# Calculated distance to the site's neighbours and density of states near the Fermi level for point defects in crystals that contain boron

The unnamed code was used to calculate distance to the site's neighbours and density of states near the Fermi level at the r2SCAN+SOC level for 11 point defects in crystals that contain boron, and the table reports the values obtained.

| crystal | crystal structure | defect | mean distance to neighbours (Å) | DOS within 0.4 eV of the Fermi level (states/eV per atom) |
|---|---|---|---|---|
| W2B | I4/mcm | Re-doped, cell of 24 atoms | 2.7518 | 0.494 |
| VMoB4 | Pmmm | Ti-doped, cell of 24 atoms | 2.3512 | 0.406 |
| Mo5B6 | Cmmm | 20% V | 2.2929 | 0.391 |
| VB2 | P6/mmm | W-doped, cell of 24 atoms | 2.3298 | 0.371 |
| NbB2 | P6/mmm | V-doped, cell of 54 atoms | 2.4052 | 0.342 |
| WB2 | P6_3/mmc | 3.12% Ga | 1.9131 | 0.266 |
| Ta5B6 | Cmmm | 8.33% N | 2.0831 | 0.261 |
| ReB2 | P6_3/mmc | Fe-doped, cell of 24 atoms | 2.2041 | 0.220 |
| HfB2 | P6/mmm | W-doped, cell of 24 atoms | 2.4781 | 0.151 |
| ZrB2 | P6/mmm | Nb-doped, cell of 24 atoms | 2.5177 | 0.144 |
| YB4 | P4/mbm | Sc-doped, cell of 40 atoms | 2.7980 | 0.114 |

The largest distance to the site's neighbours in the table belongs to Sc-doped YB4 (2.7980 Å), the smallest to WB2 with 3.12% Ga (1.9131 Å). Sorting the entries by distance to the site's neighbours does not produce any recognizable order in density of states near the Fermi level.